Density of states near the Fermi level and net spin moment per atom of selected crystals that contain cobalt

Using r2SCAN within the unnamed code, we calculated the density of states near the Fermi level and net spin moment per atom of 8 crystals that contain cobalt. The results are collected in the table. All calculations were performed on structures previously relaxed at the PBE level. The mean atomic mass requires no calculation and is obtained from the chemical formula.

<table>
<tr><th>crystal</th><th>structure</th><th>DOS within 0.2 eV of the Fermi level (states/eV per atom)</th><th>mean atomic mass (u)</th><th>net moment per atom (μB)</th></tr>
<tr><td>ErGa5Co</td><td>P4/mmm</td><td>0.86</td><td>82</td><td>0.36</td></tr>
<tr><td>CoSi</td><td>CsCl type</td><td>0.26</td><td>44</td><td>0.47</td></tr>
<tr><td>Co3Ag3Sn2</td><td>R-3m</td><td>0.62</td><td>92</td><td>0.55</td></tr>
<tr><td>Co2Au3</td><td>R-3m</td><td>0.68</td><td>142</td><td>0.80</td></tr>
<tr><td>MnCoNi6</td><td>P4/mmm</td><td>0.87</td><td>58</td><td>1.27</td></tr>
<tr><td>Fe2Co3Pt3</td><td>R3m</td><td>0.80</td><td>109</td><td>1.58</td></tr>
<tr><td>Fe2CoNi</td><td>Cm</td><td>0.68</td><td>57</td><td>2.03</td></tr>
<tr><td>Fe4Co3Ni</td><td>Im-3m</td><td>0.79</td><td>57</td><td>2.29</td></tr>
</table>

The net spin moment per atom ranges from 0.36 μB for ErGa5Co to 2.29 μB for Fe4Co3Ni. No consistent trend connects the net spin moment per atom with the density of states near the Fermi level in the present data.